## Computed effective electron mass, minimum direct gap and effective hole mass of crystals that contain aluminium

Here are the effective electron mass, minimum direct gap and effective hole mass for 9 crystals that contain aluminium. All values were calculated with PBE, using CP2K. These values were computed on structures that had already been relaxed with PBEsol.

```json
[
  {"crystal": "Al2In3SbAs4", "structure": "Cm", "electron mass (mₑ)": 0.033, "minimum direct gap (eV)": 0.4, "hole mass (mₑ)": 0.08},
  {"crystal": "Al2In5As6P", "structure": "Imm2", "electron mass (mₑ)": 0.027, "minimum direct gap (eV)": 0.3, "hole mass (mₑ)": 0.07},
  {"crystal": "AlBiO3", "structure": "R3c", "electron mass (mₑ)": 0.406, "minimum direct gap (eV)": 2.9, "hole mass (mₑ)": 1.57},
  {"crystal": "HfAl2PbO6", "structure": "P4/mmm", "electron mass (mₑ)": 0.513, "minimum direct gap (eV)": 3.0, "hole mass (mₑ)": 0.45},
  {"crystal": "ScAl2GaN4", "structure": "R-3m", "electron mass (mₑ)": 0.467, "minimum direct gap (eV)": 2.2, "hole mass (mₑ)": 0.69},
  {"crystal": "LaYAl2O6", "structure": "I-42m", "electron mass (mₑ)": 0.586, "minimum direct gap (eV)": 3.6, "hole mass (mₑ)": 1.06},
  {"crystal": "Al2GaInS6", "structure": "R3", "electron mass (mₑ)": 0.145, "minimum direct gap (eV)": 1.7, "hole mass (mₑ)": 0.65},
  {"crystal": "LaYScAlO6", "structure": "I-4", "electron mass (mₑ)": 0.732, "minimum direct gap (eV)": 3.5, "hole mass (mₑ)": 1.11},
  {"crystal": "Al2InN3", "structure": "Cc", "electron mass (mₑ)": 0.240, "minimum direct gap (eV)": 2.1, "hole mass (mₑ)": 0.73}
]
```

There is a general tendency for the minimum direct gap and the effective electron mass to rise together, though not in every case. Compare AlBiO3 and ScAl2GaN4: the minimum direct gap is larger for AlBiO3 (2.9 eV, against 2.2 eV), but the effective electron mass is smaller (0.406 mₑ, against 0.467 mₑ). The 4 crystals that contain indium have a mean minimum direct gap of 1.1 eV, the others one of 3.0 eV.